# Density of states near the Fermi level and defect formation energy of point defects in crystals that contain platinum

The table below lists the density of states near the Fermi level and defect formation energy of 21 point defects in crystals that contain platinum, all calculated with PBEsol in GPAW.

| crystal | crystal structure | defect | DOS within 0.4 eV of the Fermi level (states/eV per atom) | defect formation energy (eV) |
|---|---|---|---|---|
| Pt2SiGe | Pmma | Si-on-Ge antisite, cell of 32 atoms | 0.19 | -0.545 |
| PdPt3Si2 | Amm2 | Si-on-Pd antisite (site 1 of 2), cell of 36 atoms | 0.21 | 2.145 |
| Pt2MoSi3 | Pmc2_1 | Pt vacancy (5-fold site), cell of 23 atoms | 0.21 | 2.542 |
| Al6Cu3Pt | P3m1 | Al-on-Cu antisite (site 2 of 3), cell of 30 atoms | 0.27 | 1.491 |
| PtRh5B6 | R32 | Rh vacancy (site 2 of 2), cell of 23 atoms | 0.29 | 2.904 |
| Pt2Si | Fmmm | Si vacancy, +1.2% biaxial strain in the (110) plane, cell of 23 atoms | 0.31 | 0.940 |
| PtTeSe | P3m1 | Pt-on-Te antisite, cell of 27 atoms | 0.32 | 1.432 |
| Al4CuPt | P4/mmm | Pt interstitial, cell of 25 atoms | 0.33 | -2.133 |
| PtSe2 | CdI2 type | Se vacancy, cell of 26 atoms | 0.34 | 1.561 |
| NaPt3B | P6/mmm | B vacancy, cell of 29 atoms | 0.35 | 1.929 |
| ZrPtSi2 | Pmn2_1 | Pt-on-Zr antisite, cell of 32 atoms | 0.36 | 2.284 |
| HfPtSi2 | Pmn2_1 | Pt vacancy, cell of 31 atoms | 0.36 | 2.078 |
| In2Pt | antifluorite | In vacancy, cell of 23 atoms | 0.38 | 1.864 |
| Al8Cu2PtRu | C222 | Al vacancy (next to 11 Al, 2 Cu, 1 Pt and 1 Ru), cell of 35 atoms | 0.41 | 1.687 |
| BaPtP | P2_13 | P vacancy, cell of 23 atoms | 0.41 | 3.013 |
| PdPtSi | I-4m2 | Pt-on-Si antisite, cell of 24 atoms | 0.41 | 3.334 |
| Al2Pt | antifluorite | Al vacancy, cell of 23 atoms | 0.42 | 1.309 |
| PtBi2 | Pa-3 | Pt vacancy, cell of 23 atoms | 0.48 | 0.940 |
| LiMgPt4 | P-6 | Mg-on-Pt antisite (next to 2 Li, 2 Mg and 8 Pt), cell of 36 atoms | 0.51 | -0.533 |
| PtIr7 | Cmmm | Pt vacancy, cell of 31 atoms | 1.01 | 1.907 |
| Fe3Pt | Cu3Au type | Fe vacancy (site 1 of 2), cell of 31 atoms | 1.14 | 1.565 |

The Pt-on-Si antisite in PdPtSi stands out with the highest defect formation energy, 3.334 eV, whereas the lowest value, -2.133 eV, is found for the Pt interstitial in Al4CuPt. Sorting the crystals by density of states near the Fermi level gives no clear ordering of the defect formation energy. For the 3 crystals that contain copper, the mean defect formation energy comes to 0.348 eV, and for the rest it comes to 1.704 eV. The defects are neutral, and their energies are for atoms exchanged with the pure elements.